Elastic constant C12, Poisson's ratio, transverse speed of sound and Young's modulus for a set of crystals that contain silicon

Each of the 7 crystals that contain silicon below was calculated with PBE in ABINIT, and the table gives the resulting elastic constant C12, Poisson's ratio, transverse speed of sound and Young's modulus.

| crystal | structure | C12 (GPa) | Poisson's ratio | transverse speed of sound (km/s) | Young's modulus (GPa) |
|---|---|---|---|---|---|
| BaSi2 | P4_332 | 36.8 | 0.237 | 2.82 | 83 |
| Si3Ge5 | P-43m | 44.1 | 0.197 | 3.61 | 130 |
| SiGe | P-6m2 | 37.3 | 0.198 | 3.79 | 131 |
| Si7Sn | P-43m | 50.9 | 0.221 | 4.26 | 131 |
| Mg4SiSnO8 | F-43m | 109.8 | 0.277 | 4.35 | 199 |
| SiC | P-6m2 | 78.3 | 0.171 | 7.27 | 370 |
| Si3C5 | P-43m | 128.2 | 0.149 | 8.19 | 498 |

On the whole, the transverse speed of sound rises with the elastic constant C12: where the elastic constant C12 is higher, the transverse speed of sound tends to be higher too. This does not hold for Si3Ge5 against SiGe. With 44.1 GPa its elastic constant C12 is higher than the 37.3 GPa of SiGe, but its transverse speed of sound is lower: 3.61 km/s compared with 3.79 km/s. Of the crystals in the table, Si3C5 has the highest elastic constant C12, 128.2 GPa, and BaSi2 the lowest, 36.8 GPa.